### Calculated surface energy, work function, mean nearest-neighbour distance and net spin moment per atom of films that contain arsenic

Given: the surface energy, work function, mean nearest-neighbour distance and net spin moment per atom of 13 films that contain arsenic, as calculated with PBE in GPAW.

| crystal | crystal structure | film | surface energy (J/m²) | work function (eV) | mean nearest-neighbour distance (Å) | net moment per atom (μB) |
|---|---|---|---|---|---|---|
| Mn2As(001) | P4/nmm | 19.0 Å | 1.2 | 3.6 | 2.465 | 1.707 |
| Fe2As(100) | P4/nmm | 5.5 Å | 1.4 | 4.5 | 2.450 | 1.623 |
| CrAs(010) | Pnma | 7.2 Å | 1.2 | 4.7 | 2.465 | 1.357 |
| NbMnAs2(10-10) | P-3m1 | 12.4 Å | 1.0 | 4.8 | 2.516 | 0.827 |
| KFe2As2(101) | I4/mmm | 7.2 Å | 0.8 | 3.9 | 2.525 | 0.669 |
| LiFeAs(100) | P4/nmm | 7.6 Å | 1.1 | 4.1 | 2.422 | 0.568 |
| YMnAs2(100) | P4/nmm | 5.8 Å | 1.2 | 4.0 | 2.619 | 0.543 |
| LiCoAs(100) | P4/nmm | 3.8 Å | 1.1 | 4.2 | 2.364 | 0.287 |
| LaCo2As2(101) | I4/mmm | 3.8 Å | 1.0 | 4.5 | 2.411 | 0.186 |
| CeAsS(100) | P4/nmm | 5.9 Å | 1.0 | 3.9 | 2.749 | 0.112 |
| CaCo2As2(101) | I4/mmm | 11.2 Å | 1.0 | 4.5 | 2.422 | 0.080 |
| TiInAs2(11-20) | P3m1 | 8.4 Å | 0.2 | 4.7 | 2.577 | 0.059 |
| SrCo2As2(101) | I4/mmm | 7.5 Å | 0.8 | 4.0 | 2.458 | 0.000 |

Crystals with a higher surface energy mostly have a larger net spin moment per atom. YMnAs2(100) and NbMnAs2(10-10) go against it. Although the surface energy of YMnAs2(100) (1.2 J/m²) is higher than that of NbMnAs2(10-10) (1.0 J/m²), its net spin moment per atom (0.543 μB) is smaller than the 0.827 μB of NbMnAs2(10-10).